**Table of ionisation energy, minimum direct gap and electron affinity for films with (100) faces**

Below are the ionisation energy, minimum direct gap and electron affinity of 14 films with (100) faces. The calculations used revPBE as implemented in SIESTA 5.4.2. The geometries used here come from earlier relaxations with PBE.

| crystal | crystal structure | film | ionisation energy (eV) | minimum direct gap (eV) | electron affinity (eV) |
|---|---|---|---|---|---|
| ZrHfO4(100) | I-4m2 | 4.0 Å | 7.069 | 4.7 | 2.6 |
| YSc4N5(100) | C2/m | 9.4 Å | 3.258 | 0.7 | 2.6 |
| Zn2CdSeS2(100) | Imm2 | 4.0 Å | 5.640 | 2.8 | 2.9 |
| SrZrTiPbO6(100) | I-4 | 8.6 Å | 5.495 | 2.5 | 3.0 |
| ZrO2(100) | Pca2_1 | 5.3 Å | 6.887 | 3.8 | 3.1 |
| Al2GaAs3(100) | I-4m2 | 4.1 Å | 5.294 | 2.0 | 3.4 |
| SiGeN2O(100) | P2_1 | 14.5 Å | 6.614 | 3.1 | 3.6 |
| Ga5Sb4As(100) | I-4m2 | 8.7 Å | 4.382 | 0.6 | 3.8 |
| Al4GaAs2P3(100) | Imm2 | 7.9 Å | 5.351 | 1.4 | 4.0 |
| NbAlO4(100) | C2/m | 11.7 Å | 7.466 | 3.3 | 4.2 |
| AlGaO3(100) | C2/m | 5.2 Å | 6.596 | 2.3 | 4.3 |
| TaVO5(100) | Pmn2_1 | 5.6 Å | 6.010 | 1.7 | 4.5 |
| ZnSiO3(100) | C2/m | 19.9 Å | 6.140 | 1.6 | 4.6 |
| SiGeO4(100) | Cmmm | 6.1 Å | 7.972 | 3.0 | 5.0 |

Of all entries, ZrHfO4(100) has the largest minimum direct gap (4.7 eV) and Ga5Sb4As(100) the smallest minimum direct gap (0.6 eV). There is a tendency for the minimum direct gap to be larger when the ionisation energy is higher. ZnSiO3(100) and SrZrTiPbO6(100) go against this tendency. ZnSiO3(100) has the higher ionisation energy (6.140 eV against 5.495 eV), yet its minimum direct gap is smaller: 1.6 eV against 2.5 eV. The 3 crystals that contain zirconium have a mean minimum direct gap of 3.7 eV, the others a mean of 2.0 eV.